Crystals of four elements, elastic constant C11, longitudinal speed of sound and shear modulus

9 crystals of four elements, elastic constant C11, longitudinal speed of sound and shear modulus. All values calculated with SevenNet-l3i5 in SevenNet.

| crystal | structure | C11 (GPa) | longitudinal speed of sound (km/s) | shear modulus (GPa) |
|---|---|---|---|---|
| ZrHf2NbN4 | I-4m2 | 483.10 | 6.2 | 103.4 |
| Sr2TaFeO6 | P4/mmm | 313.04 | 6.4 | 87.4 |
| Mg2ZrHfO6 | P4/mmm | 244.71 | 7.1 | 65.7 |
| Y2ScAl2N5 | R3m | 215.65 | 7.0 | 42.0 |
| BaCaW2S6 | P4/mmm | 160.00 | 4.8 | 23.8 |
| AlGa4AsP4 | R3m | 130.85 | 5.6 | 37.7 |
| InAg9SnSb | P4mm | 93.04 | 3.1 | 10.6 |
| Al4Sb2AsP | R3m | 90.81 | 5.0 | 25.6 |
| Mg3Zn2Se2S3 | R3m | 87.63 | 5.0 | 18.4 |

Of the crystals listed, ZrHf2NbN4 has the highest shear modulus and InAg9SnSb the lowest. The table shows a tendency toward a higher elastic constant C11 in crystals with a higher shear modulus. One exception: AlGa4AsP4, with shear modulus 37.7 GPa, has an elastic constant C11 of 130.85 GPa, while BaCaW2S6, with shear modulus 23.8 GPa, has 160.00 GPa. So AlGa4AsP4 has the higher shear modulus but its elastic constant C11 is lower.

Calculations of this kind do not determine which crystals can be made. Some of those listed exist only on paper.